For 10 crystals of three elements, band gaps were computed with rVV10, using VASP 6.6.1, and are collected below. Relaxation of the structures was done separately, with HSE06, ahead of these runs. The column for mean atomic mass is fixed by each formula and was not calculated.

| crystal | mean atomic mass (u) | band gap (eV) |
|---|---|---|
| Mg5CdS6 (Cm) | 35.5 | 2.731 |
| AlGa2N3 (P3m1) | 34.7 | 2.399 |
| Ag2SO3 (P2_1/c) | 49.3 | 2.375 |
| Mg2CdS3 (Cc) | 42.9 | 2.342 |
| Bi2SeO6 (Ccce) | 65.9 | 2.232 |
| Ba2Cu2O3 (C2/m) | 64.2 | 1.687 |
| MgNiO3 (R-3) | 26.2 | 1.236 |
| MgCd5S6 (Cm) | 64.9 | 1.184 |
| Pb2TeSe (Pmmn) | 155.2 | 0.388 |
| Pb2TeSe (Pmmm) | 155.2 | 0.266 |

Of all entries, Mg5CdS6 comes out with the largest band gap (2.731 eV) and Pb2TeSe (Pmmm) with the smallest band gap (0.266 eV). As a rule, though with exceptions, the band gap is smaller in crystals whose mean atomic mass is higher. Compared with MgNiO3, Ag2SO3 has a higher mean atomic mass, 49.3 u against 26.2 u, and nevertheless a larger band gap, 2.375 eV against 1.236 eV. With almost equal mean atomic mass, 65.9 u for Bi2SeO6 and 64.9 u for MgCd5S6, the two still end up far apart in band gap, at 2.232 eV and 1.184 eV.